### Computed density, degree of spin polarisation near the Fermi level and lattice parameter c for crystals of space group P-62m

The table reports density, degree of spin polarisation near the Fermi level and lattice parameter c for 6 crystals of space group P-62m. These values were not measured but calculated, with PBE in the unnamed code.

| crystal | density (g/cm³) | degree of spin polarisation (%) | c (Å) |
|---|---|---|---|
| Ti3Co3SiGe2 | 6.759 | 4 | 3.686 |
| Mn3Pd3AsP2 | 7.650 | 4 | 3.707 |
| Mn3Ru3AsP2 | 8.023 | 7 | 3.663 |
| Mn3Cu3AsP2 | 6.848 | 17 | 3.532 |
| Mn3Ni3AsP2 | 7.308 | 30 | 3.530 |
| Mn3Co3AsP2 | 7.437 | 48 | 3.531 |

In most cases, the lattice parameter c is smaller where the degree of spin polarisation near the Fermi level is higher. The tendency does not hold for Mn3Co3AsP2 and Mn3Ni3AsP2. With a degree of spin polarisation near the Fermi level of 48 %, Mn3Co3AsP2 exceeds Mn3Ni3AsP2 (30 %), but its lattice parameter c, 3.531 Å, is larger than that of Mn3Ni3AsP2, 3.530 Å. Whether all of these crystals can be made is not shown by calculations of this kind, and several exist only on paper.